**Calculated minimum direct gaps of crystals of two elements**

The table lists the minimum direct gaps of 11 crystals of two elements, calculated with LDA (VWN) in FLEUR. Before these calculations, the structures were relaxed with a different method, rVV10. Unlike the other columns, the mean atomic mass is not calculated but taken from the formula of each crystal.

| crystal | structure | minimum direct gap (eV) | mean atomic mass (u) |
|---|---|---|---|
| BN | wurtzite | 8.06 | 12.4 |
| MgCl2 | CdI2 type | 4.96 | 31.7 |
| BN | Fmm2 | 4.35 | 12.4 |
| BN | P-6m2 | 4.29 | 12.4 |
| BN | P6_3/mmc | 3.48 | 12.4 |
| AlN | P6_3/mmc | 2.58 | 20.5 |
| PbBr2 | CdI2 type | 2.22 | 122.3 |
| CdI2 | P3m1 | 2.04 | 122.1 |
| CdI2 | P6_3mc | 2.01 | 122.1 |
| GaN | P6_3/mmc | 1.58 | 41.9 |
| GeSe | Pnma | 0.85 | 75.8 |

Among these crystals, the minimum direct gap is largest for BN (wurtzite) and smallest for GeSe, at 8.06 eV and 0.85 eV respectively. There is a tendency for the mean atomic mass to be lower where the minimum direct gap is larger.

The trend does not hold everywhere. Compared with BN (P6_3/mmc), MgCl2 has a larger minimum direct gap (4.96 eV against 3.48 eV), but its mean atomic mass is higher (31.7 u against 12.4 u). The series BN (P6_3/mmc) 3.48 eV, AlN 2.58 eV, GaN 1.58 eV differs only in one element, taken from successive rows of the same group. The minimum direct gap falls with each step.